### Computed formation energy, volume per atom, net spin moment per atom and band gap on the k-point mesh for crystals of space group Cmmm that contain fluorine

Using PBE+U in VASP, we calculated the formation energy, volume per atom, net spin moment per atom and band gap on the k-point mesh of 13 crystals of space group Cmmm that contain fluorine, and the results are listed below. Gaps under 0.1 eV are given as zero.

```
crystal,formation energy (eV/atom),volume per atom (Å³),net moment per atom (μB),gap on the k-point mesh (eV)
KCr2F7,-2.97,13.6,0.00,2.88
TlCo5F12,-2.27,13.2,0.14,0.00
Li5CoOF5,-2.84,8.8,0.25,1.09
MnCuF4,-2.39,12.6,0.67,0.00
Co5AgF12,-2.20,12.5,0.20,0.00
Co5HgF12,-2.23,12.9,0.83,1.93
K2MgFeF6,-3.19,14.0,0.40,3.59
NaV2F7,-3.15,13.0,0.00,2.81
KMn2F7,-2.82,14.7,0.00,1.35
K4MnCu3F12,-2.54,14.1,0.10,0.00
KV2F7,-3.21,13.4,0.00,2.77
LiFe5O4F8,-2.37,11.2,0.28,2.37
NiAuF4,-1.62,13.8,0.17,0.00
```

A higher formation energy mostly comes with a smaller band gap on the k-point mesh in this table, though not in every case. Exceptions exist. Take Co5HgF12: its formation energy, -2.23 eV/atom, is higher than that of K4MnCu3F12, -2.54 eV/atom. Yet its band gap on the k-point mesh, 1.93 eV, is larger than that of K4MnCu3F12, 0.00 eV. LiFe5O4F8 and Li5CoOF5 are another exception: LiFe5O4F8 has the higher formation energy (-2.37 eV/atom against -2.84 eV/atom), yet its band gap on the k-point mesh is larger (2.37 eV against 1.09 eV). The formation energy of Co5AgF12 is -2.20 eV/atom, almost the same as the -2.23 eV/atom of Co5HgF12. Their band gap on the k-point mesh values are clearly apart, though, at 0.00 eV and 1.93 eV.